Crystals of space group I4mm, elastic constant C12, density and elastic constant C13

This entry collects elastic constant C12, density and elastic constant C13 of 13 crystals of space group I4mm. We calculated everything with SevenNet-l3i5, using SevenNet.

| crystal | C12 (GPa) | density (g/cm³) | C13 (GPa) |
|---|---|---|---|
| TaNbCrC3 | 313.9 | 9.37 | 120.71 |
| CuAg2Mo2 | 152.4 | 10.14 | 145.51 |
| TaWGe | 193.8 | 14.73 | 226.53 |
| Zr4Ti4Ag3Hg | 69.2 | 7.59 | 87.82 |
| AlAgPtRu2 | 153.4 | 11.73 | 158.79 |
| HfTaNbSi3 | 207.2 | 8.33 | 38.44 |
| Al4CoNiPd2 | 92.0 | 6.86 | 138.69 |
| LaAlPbO4 | 94.1 | 7.77 | 112.71 |
| LaTiAgO4 | 72.3 | 6.35 | 115.74 |
| BaCuSnSe4 | 48.4 | 5.42 | 23.53 |
| SrSc2HfGe2 | 61.8 | 5.88 | 41.41 |
| BaFe2AsP | 49.5 | 6.17 | 51.77 |
| AlGaInN3 | 49.2 | 6.19 | 102.51 |

TaWGe comes out with the highest density, 14.73 g/cm³. The lowest density belongs to BaCuSnSe4, at 5.42 g/cm³. Roughly speaking, elastic constant C12 follows density: a higher density mostly goes with a higher elastic constant C12.

Compare CuAg2Mo2 with HfTaNbSi3: density is 10.14 g/cm³ and 8.33 g/cm³, elastic constant C12 is 152.4 GPa and 207.2 GPa. So CuAg2Mo2 has the higher density but the lower elastic constant C12. Same story for TaWGe versus TaNbCrC3. The density of TaWGe is higher, 14.73 g/cm³ compared with 9.37 g/cm³, but its elastic constant C12 is lower, at 193.8 GPa against 313.9 GPa for TaNbCrC3. Among the crystals, 3 contain tantalum. Their mean density is 10.81 g/cm³, against 7.41 g/cm³ for the remaining ones.